Table of densities of states near the Fermi level for crystals that contain copper

For 12 crystals that contain copper we calculated densities of states near the Fermi level with PBE, using GPAW 26.7.0, and collected the results in the table. Structural relaxation was done beforehand, with PBEsol. Mean atomic masses are listed for reference. They follow from the formula alone.

```
crystal   structure  mean atomic mass (u)  DOS within 0.2 eV of the Fermi level (states/eV per atom)
Al5CuWMo     P4/mmm                    60                                                        0.1
Cu6SiSn        Pmm2                    66                                                        0.2
LaCu2Si2     I4/mmm                    64                                                        0.3
AlCuPt         Imma                    95                                                        0.4
CuAsSe2       P-4m2                    74                                                        0.4
LiCuSb       P6_3mc                    64                                                        0.5
TiAl3Cu        P3m1                    38                                                        0.6
Cu6PtIr       P-6m2                    96                                                        0.6
CoCuSbAs       P3m1                    80                                                        0.7
TaCu           Cmcm                   122                                                        0.7
TiCu           R-3m                    56                                                        1.1
CoCuRu         P3m1                    75                                                        1.3
```

CoCuRu tops the table in density of states near the Fermi level with 1.3 states/eV per atom, while Al5CuWMo comes last with 0.1 states/eV per atom. Knowing the mean atomic mass of a crystal in this table tells little about its density of states near the Fermi level.